Gap between filled and empty levels and maximum atomic spin moment across a set of fluorine interstitials in crystals that contain fluorine

For 7 fluorine interstitials in crystals that contain fluorine we list here the gap between filled and empty levels and maximum atomic spin moment, which were obtained from calculations with HSE06@PBE, carried out in GPAW. The crystal structures used here had been relaxed beforehand with PBEsol.

```
crystal	crystal structure	defect	gap between filled and empty levels (eV)	max. spin moment of an atom (μB)
RbKAl2F8	Cmmm	F interstitial, cell of 25 atoms	3.7	0.449
MgF2	P4_2/mnm	F interstitial, −2.4% biaxial strain in the (001) plane, cell of 25 atoms	3.7	0.353
PbClF	Pmmn	F interstitial, −2% biaxial strain in the (100) plane, cell of 25 atoms	0.8	0.260
BaPbF6	R-3m	F interstitial, +1.6% biaxial strain in the (0001) plane, cell of 25 atoms	1.4	0.292
SrCaF4	R-3m	F interstitial, cell of 25 atoms	2.6	0.422
GaF3	R-3c	F interstitial, cell of 33 atoms	4.5	0.535
LiAsF6	R-3	F interstitial, cell of 33 atoms	4.5	0.560
```

The gap between filled and empty levels and the maximum atomic spin moment tend to go together: where the gap between filled and empty levels is larger, the maximum atomic spin moment is mostly larger as well. A departure from this tendency is seen for the F interstitial in MgF2 and the F interstitial in SrCaF4. Of the two, the F interstitial in MgF2 has the larger gap between filled and empty levels, 3.7 eV compared with 2.6 eV, whereas its maximum atomic spin moment, 0.353 μB, is smaller than the 0.422 μB of the F interstitial in SrCaF4. The largest maximum atomic spin moment in the table belongs to the F interstitial in LiAsF6 and the smallest to the F interstitial in PbClF, the two values being 0.560 μB and 0.260 μB.